Calculated lattice parameter a, effective hole mass and minimum direct gap of crystals of space group P-4m2 that contain sulfur

Calculations with PBE in Quantum ESPRESSO were performed for 8 crystals of space group P-4m2 that contain sulfur, and the resulting lattice parameter a, effective hole mass and minimum direct gap are collected in the table below.

| crystal | a (Å) | hole mass (mₑ) | minimum direct gap (eV) |
|---|---|---|---|
| CdZnS2 | 4.00 | 0.324 | 1.342 |
| Zr2HfTiS8 | 4.36 | 0.303 | 0.359 |
| Cd3HgS4 | 4.21 | 0.198 | 0.548 |
| MgCd3S4 | 4.16 | 0.403 | 1.441 |
| Zn2SeS | 3.96 | 0.299 | 1.467 |
| ZnCd3S4 | 4.09 | 0.304 | 1.143 |
| HgPbS2 | 4.46 | 1.047 | 1.003 |
| Zr3HfS8 | 4.41 | 0.392 | 0.874 |

Crystals with a larger minimum direct gap mostly have a smaller lattice parameter a. This does not hold for HgPbS2 and Zr2HfTiS8. The minimum direct gap of HgPbS2 is larger (1.003 eV against 0.359 eV), but its lattice parameter a is larger (4.46 Å against 4.36 Å).

Taken together, the 3 crystals that contain zinc give a mean lattice parameter a of 4.02 Å, the remaining ones a mean of 4.32 Å. HgPbS2 is found to have the largest lattice parameter a in the table (4.46 Å), while Zn2SeS has the smallest (3.96 Å).